For 8 crystals of space group I-4, the band gaps given below were computed with VASP 6.6.1 at the r2SCAN level. Prior to these calculations, all structures had been relaxed using LDA. The mean atomic mass listed in the table is derived from the composition rather than from the calculations.

```
crystal     mean atomic mass (u)  band gap (eV)
Pd3Sb                      110.3            0.0
Hg2GeSe4                   112.8            0.8
Sc2CdS4                     47.2            2.6
SiGe5N8                     35.9            3.1
BaCaHfTiO6                  50.0            3.3
Be2SiSnN4                   27.6            3.7
ZrSi5N8                     24.6            3.9
Ca2WMoO8                    40.7            4.0
```

Among the crystals considered, Ca2WMoO8 has the largest band gap (4.0 eV), while Pd3Sb has the smallest (0.0 eV). In general, the mean atomic mass is lower where the band gap is larger, although the relation is not strict. This tendency is not without exceptions. Although Ca2WMoO8 has the larger band gap (4.0 eV against 3.7 eV for Be2SiSnN4), its mean atomic mass of 40.7 u is higher than that of Be2SiSnN4, 27.6 u.